Lattice parameter b, band gap and volume per atom: values for crystals of space group C222

The following entries cover 7 crystals of space group C222. Their lattice parameter b, band gap and volume per atom are calculated values, obtained with RPBE in SIESTA 5.4.2. The column of mean atomic mass is fixed by the formula of each crystal and is not a computed result.

| crystal | b (Å) | band gap (eV) | mean atomic mass (u) | volume per atom (Å³) |
|---|---|---|---|---|
| V2WGe6 | 8.50 | 0.00 | 80.17 | 15.63 |
| CuAuSn8 | 11.93 | 0.00 | 121.02 | 26.73 |
| TiSi2O6 | 9.51 | 4.05 | 22.23 | 16.18 |
| Hf2SnO6 | 10.74 | 3.45 | 63.52 | 25.06 |
| HfSi2O6 | 9.92 | 5.17 | 36.74 | 17.47 |
| Si2SnO6 | 9.57 | 2.98 | 30.10 | 16.73 |
| ZrSi2O6 | 9.98 | 5.25 | 27.04 | 17.67 |

Of the crystals listed, CuAuSn8 has the largest lattice parameter b, at 11.93 Å, and V2WGe6 the smallest, at 8.50 Å. Ordered by volume per atom, the crystals fall in exactly the same sequence as when ordered by lattice parameter b. Moving one element down its group, as in TiSi2O6 9.51 Å, ZrSi2O6 9.98 Å, HfSi2O6 9.92 Å, does not change the lattice parameter b in one direction throughout. Splitting the table gives a mean lattice parameter b of 10.75 Å for the 3 crystals that contain tin and of 9.48 Å for all others.